Calculated minimum optical phonon frequency and mean nearest-neighbour distance for crystals that contain tin

Using SevenNet at the SevenNet-l3i5+D3(BJ) level, we computed the minimum optical phonon frequency and mean nearest-neighbour distance of 13 crystals that contain tin. The table collects these results.

| crystal | structure | min. optical phonon at Γ (cm⁻¹) | mean nearest-neighbour distance (Å) |
|---|---|---|---|
| Si4SnC5 | R3m | 97.39 | 1.9037 |
| MgZnSn2O6 | Pmc2_1 | -96.33 | 2.0375 |
| ZnSnO2 | P4/nmm | 16.42 | 2.0761 |
| Ca2TiSnO6 | P4/mmm | -155.95 | 2.1040 |
| In2Cd3SnO8 | Cm | 46.46 | 2.1207 |
| ZrSnPb2O6 | Pmm2 | -94.19 | 2.1278 |
| BaCaSn2O6 | P4/mmm | -122.10 | 2.2063 |
| Ba2SnPbO6 | Fm-3m | -100.66 | 2.2713 |
| PtSnSe2S2 | Pm | 71.29 | 2.4877 |
| PtSn2Se2S4 | C2/m | 49.18 | 2.5122 |
| HfSnS4 | P2/m | 67.57 | 2.5527 |
| HfSnSe2S2 | P3m1 | 20.02 | 2.6089 |
| Sn2I3Br | P3m1 | 13.55 | 3.1181 |

For these crystals, the minimum optical phonon frequency and the mean nearest-neighbour distance appear to vary independently of each other. The mean nearest-neighbour distance is largest for Sn2I3Br, at 3.1181 Å, and smallest for Si4SnC5, at 1.9037 Å. The phonon frequencies listed here include negative numbers. These should be read as imaginary frequencies, which mean that this form of the structure is not stable.